Calculated values of density and lattice parameter a across crystals of space group P4_2/nmc

Using LDA as implemented in GPAW 26.7.0, we computed the density and lattice parameter a of 8 crystals of space group P4_2/nmc. The table below summarizes these values. The mean atomic mass listed here is fixed by the formula and is therefore not an outcome of the calculations.

```
crystal  mean atomic mass (u)  density (g/cm³)   a (Å)
ZrSe2                   83.06             6.09  4.5539
HfSe2                  112.14             8.33  4.5152
ZrS2                    51.78             4.40  4.3332
HfS2                    80.87             6.97  4.2999
ZrO2                    41.07             6.39  3.5425
HfO2                    70.16            11.01  3.5340
GeS2                    45.58             3.66  3.4527
TiO2                    26.62             4.74  3.3396
```

As a rule, though not without exceptions, a larger lattice parameter a goes along with a higher mean atomic mass in this set. The trend does not hold for ZrSe2 and HfSe2. Although the lattice parameter a of ZrSe2, 4.5539 Å, is larger than that of HfSe2, 4.5152 Å, its mean atomic mass is lower, at 83.06 u against 112.14 u. In the series HfO2 3.5340 Å, HfS2 4.2999 Å, HfSe2 4.5152 Å, where one element is replaced by the next one down its group, the lattice parameter a rises at each step.